Computed densities of states near the Fermi level of crystals of space group P4/nmm

Collected below are the densities of states near the Fermi level of 9 crystals of space group P4/nmm, obtained from PBE calculations carried out with FLEUR. The crystal structures had been relaxed beforehand with PBEsol. The column for mean atomic mass stands apart from the others, being derived from the formula rather than calculated.

| crystal | DOS within 0.2 eV of the Fermi level (states/eV per atom) | mean atomic mass (u) |
|---|---|---|
| TaNbN | 0.544 | 96 |
| YTiGe | 1.056 | 70 |
| TiCd | 0.577 | 80 |
| InNiPd | 0.564 | 93 |
| TiAg | 0.563 | 78 |
| TiAu | 0.521 | 122 |
| TiCu | 0.596 | 56 |
| PtSO | 0.518 | 81 |
| CoAg2Sn | 0.456 | 98 |

The highest density of states near the Fermi level in the table, 1.056 states/eV per atom, belongs to YTiGe, whereas CoAg2Sn has the lowest, 0.456 states/eV per atom. Where the density of states near the Fermi level is higher, the mean atomic mass is usually lower.

Counter to this trend, the density of states near the Fermi level of TaNbN (0.544 states/eV per atom) is higher than that of PtSO (0.518 states/eV per atom), and yet the mean atomic mass of TaNbN (96 u) is higher than that of PtSO (81 u). Despite an almost equal density of states near the Fermi level, 0.521 states/eV per atom for TiAu and 0.518 states/eV per atom for PtSO, the two crystals show a distinctly different mean atomic mass: 122 u and 81 u, respectively.